Calculated Debye temperature, Young's modulus and density of crystals that contain zirconium

Below are 10 crystals that contain zirconium with their Debye temperature, Young's modulus and density, calculated with PBE using VASP 6.6.1. No calculation was needed for the mean atomic mass. It is fixed by each formula.

| crystal | structure | elastic Debye temperature (K) | Young's modulus (GPa) | density (g/cm³) | mean atomic mass (u) |
|---|---|---|---|---|---|
| ZrSiS | P4/nmm | 535.4 | 209.82 | 4.895 | 50.46 |
| Zr8O13 | R-3 | 469.7 | 158.45 | 5.055 | 44.66 |
| Ca2ZrHfO6 | P4/mmm | 562.2 | 224.56 | 5.295 | 44.59 |
| ZrTiC2 | P4/mmm | 774.8 | 399.36 | 5.768 | 40.78 |
| Ba2ZrTiO6 | Fm-3m | 549.6 | 241.76 | 6.006 | 50.97 |
| Ba2ZrNbO6 | Fm-3m | 501.9 | 219.98 | 6.341 | 55.48 |
| YbZrSi2 | Amm2 | 371.2 | 152.31 | 6.686 | 80.11 |
| ZrNbC2 | P4/mmm | 739.4 | 458.86 | 7.148 | 52.04 |
| ZrTiPb2O6 | Amm2 | 257.5 | 69.39 | 7.597 | 64.95 |
| ZrHfGeO6 | P3m1 | 471.6 | 197.97 | 7.681 | 48.70 |

By Young's modulus, ZrNbC2 comes out on top with 458.86 GPa and ZrTiPb2O6 at the bottom with 69.39 GPa. Crystals with a higher Young's modulus tend to have a higher Debye temperature as well. Ba2ZrTiO6 and Ca2ZrHfO6 go against this. Ba2ZrTiO6 has the higher Young's modulus (241.76 GPa against 224.56 GPa), yet its Debye temperature is lower (549.6 K against 562.2 K).